For 7 crystals of space group R-3m, the band gap on the k-point mesh and maximum atomic spin moment were calculated with PBE+U, using VASP. The results are gathered in the table below. Gaps under 0.1 eV are given as zero.

```
crystal,gap on the k-point mesh (eV),max. spin moment of an atom (μB)
CaTa2V2O11,2.67,0.0
MnCo3Ag3O8,1.42,3.2
Li2Co3BiO8,1.11,0.0
EuFe6Co6B6,0.00,6.7
Ca2GdGa7Ir2,0.00,6.9
Gd2Fe15Co2,0.00,7.1
Eu2Fe12Co5,0.00,6.7
```

There is a tendency in the table for the band gap on the k-point mesh to be smaller where the maximum atomic spin moment is larger. We should not read too much into this tendency. For MnCo3Ag3O8 the maximum atomic spin moment is 3.2 μB and for Li2Co3BiO8 it is 0.0 μB, so MnCo3Ag3O8 has the larger maximum atomic spin moment. Its band gap on the k-point mesh, however, is larger, at 1.42 eV against 1.11 eV.